**Comparing lattice parameter a and formation energy among crystals with the cubic perovskite structure that contain oxygen**

The table below lists the calculated lattice parameter a and formation energy of 9 crystals with the cubic perovskite structure that contain oxygen, obtained with PBEsol in VASP 6.6.1. The mean atomic mass in the table requires no calculation, since it follows from the formula.

```
crystal  a (Å)  mean atomic mass (u)  formation energy (eV/atom)
CaTiO3   3.844                    27                      -3.216
GdGaO3   3.807                    55                      -2.601
CaSnO3   4.023                    41                      -2.191
TiBiO3   3.922                    61                      -2.101
BaFeO3   3.904                    48                      -2.050
SrRuO3   3.910                    47                      -1.881
ScInO3   4.011                    42                      -1.854
LaAuO3   4.103                    77                      -1.493
MgPbO3   4.166                    56                      -0.889
```

Looking down the table, the crystals with a higher formation energy mostly show a larger lattice parameter a as well. Not every crystal follows this pattern. Compare SrRuO3 and CaSnO3, whose formation energy values are -1.881 eV/atom and -2.191 eV/atom, respectively. Although the formation energy of SrRuO3 is higher, its lattice parameter a (3.910 Å) is smaller than that of CaSnO3 (4.023 Å). The largest lattice parameter a in the table belongs to MgPbO3 (4.166 Å), and the smallest to GdGaO3 (3.807 Å).